Data for point defects in crystals that contain zinc: change in volume per atom and distance to the site's neighbours

The 7 point defects in crystals that contain zinc below are listed with their change in volume per atom and distance to the site's neighbours, computed by r2SCAN in the unnamed code.

```
crystal    crystal structure                      defect  change in volume (%)  mean distance to neighbours (Å)
Zn3N2                   Ia-3   C-doped, cell of 40 atoms                 0.334                             2.08
MgZnO2                  P3m1  La-doped, cell of 36 atoms                 4.702                             2.27
ZnSe                wurtzite  Pt-doped, cell of 36 atoms                 0.199                             2.50
HfZn2            cubic Laves                    6.25% Cu                -0.537                             2.54
MgZn2Te3                  Cm                    16.7% Al                 0.016                             2.66
MgZnCd2S4                 Pm                      25% Cl                 1.885                             2.69
Cu2ZnSnS4                I-4                     12.5% I                 6.265                             2.84
```

Within this set, the change in volume per atom gives no useful indication of the distance to the site's neighbours. The change in volume per atom is largest for Cu2ZnSnS4 with 12.5% I and smallest for HfZn2 with 6.25% Cu, at 6.265 % and -0.537 % respectively.